In this example, SevenNet and SevenNet-0 were used to calculate the volume per atom and formation energy for 12 crystals of space group R-3c, and the results are collected in the table below.

```
crystal	volume per atom (Å³)	formation energy (eV/atom)
Cs6I4O	52.6	-1.51
Cs6Br4O	45.6	-1.67
Cs6Cl4O	41.1	-1.76
Ag2Br3	27.2	-0.40
Ag2Cl3	23.7	-0.49
CuAu2Sn3	22.4	-0.13
Zr3O	18.3	-1.37
SrNbO3	13.6	-2.79
GaF3	12.5	-2.58
KBe2BO3F2	12.3	-2.87
Sc2O3	11.9	-3.57
Ti2O3	10.6	-2.93
```

As a general pattern, the volume per atom tends to be larger where the formation energy is higher. Some crystals may not follow it. Not every pair follows it. Compare CuAu2Sn3 and Cs6I4O: the formation energy of CuAu2Sn3 is −0.13 eV/atom, that of Cs6I4O is −1.51 eV/atom, but for the volume per atom we find 22.4 Å³ for CuAu2Sn3 and 52.6 Å³ for Cs6I4O, so the volume per atom of CuAu2Sn3 is smaller.